### Calculated minimum optical phonon frequency and Young's modulus of crystals that contain gold

For 9 crystals that contain gold, the minimum optical phonon frequency and Young's modulus were obtained from PET-OMat-S calculations in UPET and are collected in the following table.

| crystal | structure | min. optical phonon at Γ (cm⁻¹) | Young's modulus (GPa) |
|---|---|---|---|
| In2AuSb3 | Imm2 | 30.6 | 11.8 |
| Cu2AuSn3 | P-3m1 | 33.7 | 68.0 |
| ZnAu5 | R32 | 34.3 | 49.7 |
| InCuAu2 | I4/mmm | 55.8 | 36.1 |
| Ca2AgAuP2 | P-6m2 | 61.4 | 86.0 |
| CuAuSb2 | P-3m1 | 65.0 | 51.3 |
| Al5Cu4Au | Cm | 75.6 | 131.3 |
| Au3Pd | Cu3Au type | 86.1 | 65.4 |
| Mn2AlAu | Pmmm | 119.8 | 140.2 |

Among the crystals considered, Mn2AlAu has the highest minimum optical phonon frequency, at 119.8 cm⁻¹, while the lowest minimum optical phonon frequency, 30.6 cm⁻¹, is obtained for In2AuSb3. A tendency for the Young's modulus to be higher in crystals whose minimum optical phonon frequency is higher can be seen in the table. This tendency does not hold for InCuAu2 and Cu2AuSn3. Although InCuAu2 has the higher minimum optical phonon frequency of the two (55.8 cm⁻¹ against 33.7 cm⁻¹), its Young's modulus, 36.1 GPa, is lower than that of Cu2AuSn3, 68.0 GPa.